### Densities of states near the Fermi level calculated for crystals that contain gallium

The table lists the densities of states near the Fermi level of 6 crystals that contain gallium, calculated with rVV10 in VASP. Structural relaxation was done separately, with PBEsol, before these calculations. Unlike the other columns, the mean atomic mass requires no calculation beyond the formula.

```
crystal            mean atomic mass (u)  DOS within 0.2 eV of the Fermi level (states/eV per atom)
GaAuTeSe (R3m)                   118.32                                                      0.202
GaAu (Pnma)                      133.35                                                      0.240
SrAl2Ga2 (C2/m)                   56.21                                                      0.245
GaGe (wurtzite)                   71.18                                                      0.387
GaFe4Os2Sn (Amm2)                 99.03                                                      0.997
Ti2Ga (P6_3/mmc)                  55.15                                                      1.185
```

Ti2Ga shows the highest density of states near the Fermi level in the table, 1.185 states/eV per atom, while GaAuTeSe shows the lowest, 0.202 states/eV per atom. Crystals with a higher density of states near the Fermi level mostly have a lower mean atomic mass. The tendency fails for GaFe4Os2Sn and SrAl2Ga2. Although GaFe4Os2Sn has the higher density of states near the Fermi level, 0.997 states/eV per atom against 0.245 states/eV per atom, its mean atomic mass of 99.03 u is higher than the 56.21 u of SrAl2Ga2.